Results for crystals that contain indium: band gaps

Listed here are the band gaps of 17 crystals that contain indium, as obtained from HSEsol calculations run in VASP. Before these calculations, all structures were relaxed with PBEsol. Unlike the other columns, the mean atomic mass is taken from the formula, not from the calculations.

| crystal | structure | band gap (eV) | mean atomic mass (u) |
|---|---|---|---|
| ScGa2In3N6 | Cm | 1.86 | 51.08 |
| In6WO12 | R-3 | 3.60 | 56.04 |
| AlIn4Sb2P3 | Cm | 0.52 | 82.27 |
| GaIn3Sb4 | P-43m | 0.36 | 112.65 |
| GaInS3 | R3c | 1.29 | 56.14 |
| Al2GaInN4 | Pm | 2.85 | 36.82 |
| Lu2InN3 | I4/mmm | 1.80 | 84.46 |
| GaInP2 | P-4m2 | 1.77 | 61.62 |
| Al3InSb4 | P-43m | 1.55 | 85.35 |
| Al3Ga2InP6 | Cm | 2.08 | 43.42 |
| GaInCu2O4 | R-3m | 1.81 | 46.95 |
| AlIn2AsP2 | P3m1 | 1.44 | 65.58 |
| Y4AlGaIn4N10 | P2/m | 2.44 | 52.58 |
| Y4Sc3InN8 | P2/m | 1.33 | 44.84 |
| NaInS2 | R-3m | 2.74 | 50.48 |
| InCuSeS | Pmm2 | 0.85 | 72.35 |
| Sc2GaInO6 | P-6m2 | 3.90 | 37.04 |

In most cases, the crystals with a higher mean atomic mass are those with a smaller band gap. Compare In6WO12 with Y4Sc3InN8. The mean atomic mass of In6WO12 is higher (56.04 u against 44.84 u), while its band gap is larger (3.60 eV against 1.33 eV), contrary to the tendency.